This entry records the mean nearest-neighbour distance, lattice parameter c and density of 6 crystals of space group R3 that contain selenium. The values came from MACE-MPA-0+D3(BJ) calculations run in MACE 0.3.16. Unlike the other columns, the mean atomic mass followed directly from the formula.

\begin{tabular}{lrrrr}
\hline
crystal & mean nearest-neighbour distance (Å) & c (Å) & mean atomic mass (u) & density (g/cm³) \\
\hline
NaLiTaNbSe6 & 2.522 & 17.582 & 78 & 5.726 \\
Al2GaInSe6 & 2.532 & 17.542 & 71 & 5.476 \\
Cd2AsPSe6 & 2.384 & 20.166 & 80 & 5.303 \\
Al3GaSe6 & 2.500 & 17.292 & 62 & 5.081 \\
NaLiNb2Se6 & 2.514 & 17.678 & 69 & 5.040 \\
Mg2AsPSe6 & 2.365 & 20.540 & 63 & 4.303 \\
\hline
\end{tabular}

Crystals with a larger mean nearest-neighbour distance mostly had a smaller lattice parameter c. One case ran the other way: NaLiTaNbSe6, with the larger mean nearest-neighbour distance (2.522 Å against 2.500 Å for Al3GaSe6), had a lattice parameter c of 17.582 Å, larger than the 17.292 Å of Al3GaSe6. Of the crystals in the table, Mg2AsPSe6 had the largest lattice parameter c (20.540 Å) and Al3GaSe6 the smallest lattice parameter c (17.292 Å).